# A table of defect formation energy and maximum shift of a host atom for hafnium vacancies in crystals that contain carbon

For 11 hafnium vacancies in crystals that contain carbon, we calculate the defect formation energy and maximum shift of a host atom with r2SCAN, running the calculations in VASP, and collect the results in the table below.

```
crystal    crystal structure                                              defect  defect formation energy (eV)  max. shift of a host atom (Å)
Hf3TiC4                 Pmmm          Hf vacancy (site 2 of 2), cell of 31 atoms                           9.6                          0.101
HfC              zinc blende                        Hf vacancy, cell of 31 atoms                           8.7                          0.327
Hf2Ta3C5                R-3m                        Hf vacancy, cell of 29 atoms                           7.6                          0.107
HfSiC2                   R3m                        Hf vacancy, cell of 27 atoms                           7.5                          0.214
HfTaNbC3                P3m1                        Hf vacancy, cell of 23 atoms                           6.5                          0.103
HfTa2C3                P-3m1                        Hf vacancy, cell of 23 atoms                           6.1                          0.097
HfTiCN                   R3m                        Hf vacancy, cell of 27 atoms                           5.2                          0.120
Hf3TiC2N2                R3m          Hf vacancy (site 3 of 3), cell of 31 atoms                           5.1                          0.113
Hf2CN                 P4/mmm  Hf vacancy (next to 2 C and 4 N), cell of 31 atoms                           4.1                          0.116
Hf3CN2                  C2/m          Hf vacancy (site 1 of 4), cell of 23 atoms                           3.8                          0.127
Hf4CN3                I4/mmm  Hf vacancy (next to 2 C and 4 N), cell of 31 atoms                           3.6                          0.124
```

Between the Hf vacancy in Hf4CN3, at 3.6 eV, and the Hf vacancy in Hf3TiC4, at 9.6 eV, lie the defect formation energies of all the other crystals. Knowing the defect formation energy of a crystal here tells us little about its maximum shift of a host atom.

These are neutral defects, with energies given for atoms exchanged with the pure elements.